For 7 fluorine interstitials, maximum atomic spin moment and gap between filled and empty levels were calculated with PBEsol in Quantum ESPRESSO and are tabulated below.

```
crystal     crystal structure                            defect  max. spin moment of an atom (μB)  gap between filled and empty levels (eV)
NaLiNb2O6                  R3  F interstitial, cell of 41 atoms                             0.361                                       0.4
MgZnO2                 P4/mmm  F interstitial, cell of 33 atoms                             0.561                                       0.6
Ge3N4                   I-43d  F interstitial, cell of 29 atoms                             0.091                                       0.0
Mg2VBO6                    R3  F interstitial, cell of 41 atoms                             0.265                                       0.4
Rb4TiPtF12              P-3m1  F interstitial, cell of 37 atoms                             0.247                                       0.0
TiO2                 P4_2/mnm  F interstitial, cell of 25 atoms                             0.401                                       0.9
CrGaO3                    R32  F interstitial, cell of 41 atoms                             2.241                                       0.8
```

Where the gap between filled and empty levels is larger, the maximum atomic spin moment is usually larger too. The F interstitial in TiO2 and the F interstitial in MgZnO2 run against this trend. The gap between filled and empty levels of the F interstitial in TiO2 is larger (0.9 eV against 0.6 eV), but its maximum atomic spin moment is smaller (0.401 μB against 0.561 μB).